The table lists the calculated bulk modulus and elastic constant C11 of 19 crystals of space group P-6m2, obtained at the PET-OMat-S level with UPET 0.3.1.

| crystal | bulk modulus (GPa) | C11 (GPa) |
|---|---|---|
| V3Mn3Pb2 | 94 | 132.3 |
| ZrTaInC | 136 | 240.8 |
| Co3Cu5Ru2 | 164 | 286.7 |
| Al5GaN6 | 187 | 343.4 |
| Zr3Hf2Pb | 93 | 152.8 |
| Al7Ni | 84 | 125.6 |
| Al3Rh | 103 | 152.2 |
| Ti4MoN5 | 274 | 528.6 |
| Cr5W2N7 | 269 | 511.0 |
| WMoSb2 | 145 | 187.2 |
| Li2NbZnO4 | 114 | 183.8 |
| Ti4ZnGaC2 | 122 | 264.2 |
| TaNb2N3 | 327 | 601.2 |
| HfTaNb2N4 | 315 | 536.7 |
| VCo2MoAs4 | 143 | 176.0 |
| NiRh5 | 228 | 379.0 |
| V3Pt2Re3 | 246 | 305.4 |
| TiMo3N4 | 321 | 558.8 |
| TaFeN2 | 262 | 510.4 |

At one end of the range was TaNb2N3, with a bulk modulus of 327 GPa. At the other was Al7Ni, with 84 GPa. Where the bulk modulus was higher, the elastic constant C11 was usually higher too. A counterexample came from WMoSb2 and Ti4ZnGaC2: with 145 GPa the bulk modulus of WMoSb2 was higher than the 122 GPa of Ti4ZnGaC2, but its elastic constant C11 of 187.2 GPa was lower than 264.2 GPa. Among the 7 crystals that contain nitrogen, the bulk modulus averaged 279 GPa, against 139 GPa among the rest.